Calculations with PBEsol, carried out in Quantum ESPRESSO 7.5, provided the maximum gap near the Fermi level, outward shift of the neighbours and maximum shift of a host atom of the 8 oxygen vacancies given in the table.

```
crystal    crystal structure                                               defect  max. gap near the Fermi level (eV)  mean outward shift of neighbours (Å)  max. shift of a host atom (Å)
Si3GeO8                 C2/m            O vacancy (site 1 of 3), cell of 35 atoms                               3.375                                   0.0                          0.270
Zr2HfTiO8                 Cm            O vacancy (site 7 of 8), cell of 35 atoms                               2.843                                   0.0                          0.092
Na2SiO3               Cmc2_1            O vacancy (4-fold site), cell of 35 atoms                               3.379                                  -0.2                          0.308
FeBO3                   R-3c                          O vacancy, cell of 39 atoms                               0.625                                   0.6                          0.588
NbAlO4              P2_12_12  O vacancy (next to 1 Al and 2 Nb), cell of 23 atoms                               2.155                                   0.1                          0.350
LaAlO3                  Imma            O vacancy (site 2 of 2), cell of 39 atoms                               2.226                                   0.0                          0.049
MgSiO3                  C2/m  O vacancy (next to 1 Mg and 2 Si), cell of 29 atoms                               2.397                                   0.0                          0.112
SrTi2PbO6               Amm2            O vacancy (site 2 of 4), cell of 29 atoms                               1.474                                   0.1                          0.238
```

The maximum gap near the Fermi level ranges from 0.625 eV for the O vacancy in FeBO3 to 3.379 eV for the O vacancy in Na2SiO3. The maximum gaps near the Fermi level and outward shifts of the neighbours in the table are broadly anticorrelated: crystals with a larger maximum gap near the Fermi level mostly show a smaller outward shift of the neighbours. A mean maximum gap near the Fermi level of 3.050 eV is obtained for the 3 crystals that contain silicon, compared with 1.865 eV for the rest.